The numbers in this table are calculated, not measured: volume per atom and band gap for 17 crystals of space group Cmc2_1, from PBEsol runs in Quantum ESPRESSO 7.5. The mean atomic mass doesn't depend on the calculations at all. It follows from the formula.

```
crystal    volume per atom (Å³)  mean atomic mass (u)  band gap (eV)
Cs2Se3                   35.682                 100.5          0.685
Ba2YGaS5                 25.414                  66.0          1.557
ZnCd2S3                  22.736                  64.4          1.326
Pb3IF5                   19.714                  93.7          3.074
Si2As2O                  19.709                  44.4          0.992
Ti2SN2                   17.646                  31.2          1.353
MoP2                     14.345                  52.6          0.000
Na2GeO3                  13.948                  27.8          3.065
MgZnCd2O4                13.866                  47.3          0.540
Nb3N2O3                  12.874                  44.3          0.000
TaNb2N5                  12.650                  54.6          0.848
Sc2TiO5                  12.335                  27.2          3.287
Si2N2O                   11.989                  20.0          4.955
Cu2SiO3                  11.693                  33.9          1.345
Ti3N2O3                  11.358                  27.5          1.770
In2BN3                   11.282                  47.1          0.970
NaSi2N3                  10.640                  20.2          4.230
```

Cs2Se3 comes out with the largest volume per atom, 35.682 Å³. The smallest volume per atom belongs to NaSi2N3, at 10.640 Å³. On the whole, crystals with a higher mean atomic mass also have a larger volume per atom, though not every pair follows this. Compare TaNb2N5 with Ti2SN2: mean atomic mass is 54.6 u and 31.2 u, volume per atom is 12.650 Å³ and 17.646 Å³. So TaNb2N5 has the higher mean atomic mass but the smaller volume per atom. In2BN3 also goes against the trend when compared with Na2GeO3. It has the higher mean atomic mass, 47.1 u to 27.8 u, and still its volume per atom of 11.282 Å³ is smaller than the 13.948 Å³ found for Na2GeO3. Splitting the table: the 3 crystals that contain sulfur average 21.932 Å³ in volume per atom, the rest 15.149 Å³.